The electron affinity and mean nearest-neighbour distance shown below were computed for 8 films that contain arsenic using PBEsol in GPAW 26.7.0.

| crystal | crystal structure | film | electron affinity (eV) | mean nearest-neighbour distance (Å) |
|---|---|---|---|---|
| ZnSiAs2(110) | I-42d | 5.9 Å | 5.1 | 2.35 |
| CdSnAsP(11-20) | R3m | 4.2 Å | 4.2 | 2.50 |
| AlGaInAs3(11-20) | P3m1 | 10.3 Å | 4.3 | 2.48 |
| Ga5SbAs4(100) | Imm2 | 8.1 Å | 4.0 | 2.47 |
| GaAlAs2(11-20) | P3m1 | 12.0 Å | 4.1 | 2.44 |
| BaZn2AsP(101) | – | 8 Å, P at the surface | 3.8 | 2.57 |
| Al2AsP(11-20) | R3m | 5.9 Å | 5.1 | 2.37 |
| AlInSbAs(11-20) | R3m | 4.3 Å | 3.7 | 2.53 |

Of all entries, BaZn2AsP(101) shows the largest mean nearest-neighbour distance and ZnSiAs2(110) the smallest. In most cases, a crystal with a larger electron affinity than another has a smaller mean nearest-neighbour distance. Among the departures from this tendency is CdSnAsP(11-20). Its electron affinity of 4.2 eV exceeds the 4.0 eV of Ga5SbAs4(100), whereas its mean nearest-neighbour distance (2.50 Å) is larger than the 2.47 Å found for Ga5SbAs4(100). Likewise, AlGaInAs3(11-20) has a larger electron affinity than GaAlAs2(11-20) (4.3 eV and 4.1 eV, respectively), but the mean nearest-neighbour distance of AlGaInAs3(11-20) is larger: 2.48 Å, compared with 2.44 Å for GaAlAs2(11-20).